**Computed work function, surface energy and density of states near the Fermi level for films that contain nickel**

We calculate the work function, surface energy and density of states near the Fermi level of 7 films that contain nickel with vdW-DF-cx, using SIESTA 5.4.2, and collect the values in the table below.

```
crystal         crystal structure    film  work function (eV)  surface energy (J/m²)  DOS within 0.2 eV of the Fermi level (states/eV per atom)
NiPt(110)                  P4/mmm  13.3 Å                 5.1                    2.8                                                      1.617
NiSi2(111)               fluorite  12.4 Å                 4.5                    1.4                                                      0.329
NiGe(010)                    Pnma   6.9 Å                 4.5                    1.9                                                      0.496
Co3Ni(110)                 P4/mmm   3.4 Å                 4.4                    3.3                                                      1.327
HfCoNiSi2(100)              I-4m2   3.7 Å                 4.3                    2.6                                                      0.603
MnNi(110)               CsCl type   4.1 Å                 4.3                    2.5                                                      0.652
Al4Ni3(001)                  C2/m   4.5 Å                 4.2                    1.9                                                      0.570
```

A higher density of states near the Fermi level tends to go with a higher surface energy in this table. NiPt(110) departs from this tendency: its density of states near the Fermi level is higher than that of Co3Ni(110) (1.617 states/eV per atom against 1.327 states/eV per atom), yet its surface energy is lower (2.8 J/m² against 3.3 J/m²).